### Gap between filled and empty levels and substitution energy calculated for point defects in crystals that contain bismuth

The table gives the gap between filled and empty levels and substitution energy calculated for 8 point defects in crystals that contain bismuth. The calculations were performed with the unnamed plane-wave code at the r2SCAN+D3(BJ)-ATM level.

```
crystal,crystal structure,defect,gap between filled and empty levels (eV),substitution energy (eV)
Bi2Te3,R-3m,"Si-doped, cell of 35 atoms",0.000,3.060
Bi2TeI,R-3m,"P-doped, cell of 32 atoms",0.000,1.008
BiAs2S4,P1,"Ge-doped, cell of 28 atoms",0.000,0.515
SrBi2O6,P-31m,"Ge-doped, cell of 27 atoms",0.000,-0.759
Bi2Se3,R-3m,"S-doped, cell of 35 atoms",0.670,-0.098
GeBiTe3,P-31m,"Se-doped, cell of 30 atoms",0.724,-0.278
Al4Bi2O9,Pbam,"Ge-doped, cell of 30 atoms",1.222,0.607
BiVO4,I4_1/amd,"S-doped, cell of 36 atoms",2.588,3.132
```

No consistent trend linking the gap between filled and empty levels to the substitution energy can be identified from the values listed. The lowest substitution energy is obtained for Ge-doped SrBi2O6, with -0.759 eV, and the highest for S-doped BiVO4, with 3.132 eV.